The following table gives calculated electron affinity, minimum direct gap and ionisation energy for 7 films with (001) faces that contain oxygen. The calculations used PW91 and were carried out with GPAW 26.7.0. Structural relaxation was carried out separately, with PBEsol, before the properties were computed.

```
crystal,crystal structure,film,electron affinity (eV),minimum direct gap (eV),ionisation energy (eV)
ZnO(001),rock salt,10.7 Å,4.3,2.31,5.14
Li2HIO(001),Pnma,6.5 Å,2.1,3.97,6.02
ZrTiO4(001),P2/c,12.7 Å,3.9,2.27,6.13
TiO2(001),–,"9 Å, O at the surface",4.0,2.85,6.67
SnO2(001),rutile,6.4 Å,6.1,0.90,6.99
Ti2SO3(001),–,"9 Å, S at the surface",5.2,2.18,7.22
SiO2(001),P4_32_12,9.1 Å,4.2,3.45,7.67
```

A larger minimum direct gap goes, for most of the crystals, with a smaller electron affinity. SiO2(001) and ZrTiO4(001) run against the tendency: with a minimum direct gap of 3.45 eV against 2.27 eV, SiO2(001) has the larger minimum direct gap, whereas its electron affinity, 4.2 eV against 3.9 eV, is larger. Within the table, the minimum direct gap is largest for Li2HIO(001), at 3.97 eV, and smallest for SnO2(001), at 0.90 eV.